Band gap, volume per atom and formation energy of crystals of three elements

The table that follows gathers 12 crystals of three elements together with their band gap, volume per atom and formation energy. The values are not measured but calculated, with LDA as implemented in CP2K 2026.2. The column of mean atomic masses stands apart from the others: its values follow from the composition alone.

| crystal | mean atomic mass (u) | band gap (eV) | volume per atom (Å³) | formation energy (eV/atom) |
|---|---|---|---|---|
| CoNiP2 (Pmma) | 44.89 | 0.000 | 11.58 | -0.54 |
| MgGeN2 (R-3m) | 31.24 | 2.486 | 9.24 | -0.67 |
| AlGaO3 (R3) | 28.94 | 3.972 | 9.31 | -2.68 |
| In2SbP (R3m) | 95.59 | 0.000 | 29.18 | -0.11 |
| AlGaO3 (cubic perovskite) | 28.94 | 0.000 | 9.28 | -1.86 |
| Hg4Se3S (Cm) | 133.92 | 0.000 | 27.27 | -0.21 |
| InB3N4 (Imm2) | 25.41 | 0.000 | 11.00 | -0.34 |
| ScAlAs2 (P3m1) | 55.45 | 1.459 | 24.71 | -0.62 |
| LaH2F (P6/mmm) | 39.98 | 1.702 | 16.70 | -1.72 |
| Sc6TiTe2 (P-62m) | 63.64 | 0.000 | 21.61 | -0.61 |
| Hg6SeS5 (P3m1) | 120.23 | 0.000 | 25.33 | -0.26 |
| B8AsN7 (Fmm2) | 16.22 | 1.760 | 9.74 | -0.97 |

No crystal in the table exceeds In2SbP in volume per atom (29.18 Å³), and none falls below MgGeN2 (9.24 Å³). By and large, mean atomic mass and volume per atom move in the same direction in this table. Consider MgGeN2 and InB3N4. The mean atomic mass is 31.24 u for MgGeN2 and 25.41 u for InB3N4, so MgGeN2 has the higher mean atomic mass. Its volume per atom, however, is smaller: 9.24 Å³, as against 11.00 Å³. Among the crystals that contain nitrogen, of which there are 3, the volume per atom averages 9.99 Å³, while among the rest it averages 19.44 Å³.

I note that LDA tends to give band gaps below the measured values.